Elemental crystals: mean nearest-neighbour distance, minimum direct gap and density

Using PW91 in VASP, the mean nearest-neighbour distance, minimum direct gap and density were calculated for 7 elemental crystals, and the results are tabulated below.

```
crystal  structure  mean nearest-neighbour distance (Å)  minimum direct gap (eV)  density (g/cm³)
C          diamond                                 1.55                    5.599              3.5
C         P6_3/mmc                                 1.54                    4.994              3.5
C              R-3                                 1.50                    4.705              3.5
Si         diamond                                 2.37                    2.577              2.3
Si        P6_3/mmc                                 2.36                    1.008              2.3
Si          I4/mmm                                 2.36                    0.451              2.2
Ge        P4_32_12                                 2.53                    0.249              5.5
```

The largest mean nearest-neighbour distance belongs to Ge and the smallest mean nearest-neighbour distance to C (R-3). Where the mean nearest-neighbour distance is larger, the minimum direct gap is mostly smaller. C (diamond) and C (R-3) run against this: C (diamond) has the larger mean nearest-neighbour distance (1.55 Å against 1.50 Å), yet its minimum direct gap is larger, 5.599 eV against 4.705 eV.